Density and mean nearest-neighbour distance for crystals that contain aluminium

For 15 crystals that contain aluminium, the density and mean nearest-neighbour distance were calculated in VASP at the PBEsol level and are listed in the table.

| crystal | density (g/cm³) | mean nearest-neighbour distance (Å) |
|---|---|---|
| AlCuAg2 (Cm) | 8.58 | 2.60 |
| AlTlAs2 (P4/mmm) | 7.38 | 2.78 |
| Ti3AlNi4 (Im-3m) | 6.57 | 2.55 |
| Al3CoNiCu (Amm2) | 6.08 | 2.47 |
| Al2InN3 (I4/mmm) | 5.86 | 2.02 |
| AlInSe3 (R3c) | 5.55 | 2.56 |
| AlIn6Sb5As2 (R3m) | 5.47 | 2.70 |
| YSc3AlInN6 (Pmm2) | 5.36 | 2.22 |
| Al7GaAg4 (R3m) | 5.22 | 2.61 |
| AlIn5SbAs3P2 (Cm) | 5.13 | 2.56 |
| Al2CdSe4 (spinel) | 5.06 | 2.57 |
| AlIn5B2P8 (Pm) | 4.34 | 2.25 |
| Sr5Zn4Al (P4/mmm) | 4.27 | 3.31 |
| AlGaIn2P4 (P3m1) | 4.11 | 2.41 |
| Sc2Al (P6_3/mmc) | 3.13 | 2.88 |

Knowing the mean nearest-neighbour distance of a crystal in this table says little about its density. The mean density is 4.53 g/cm³ for the 3 crystals that contain phosphorus and 5.71 g/cm³ for all others. With a mean nearest-neighbour distance of 2.60 Å for AlCuAg2 and 2.56 Å for AlInSe3, the two are close in mean nearest-neighbour distance, yet their densities differ clearly: 8.58 g/cm³ against 5.55 g/cm³. The highest density in the table belongs to AlCuAg2 (8.58 g/cm³), the lowest to Sc2Al (3.13 g/cm³).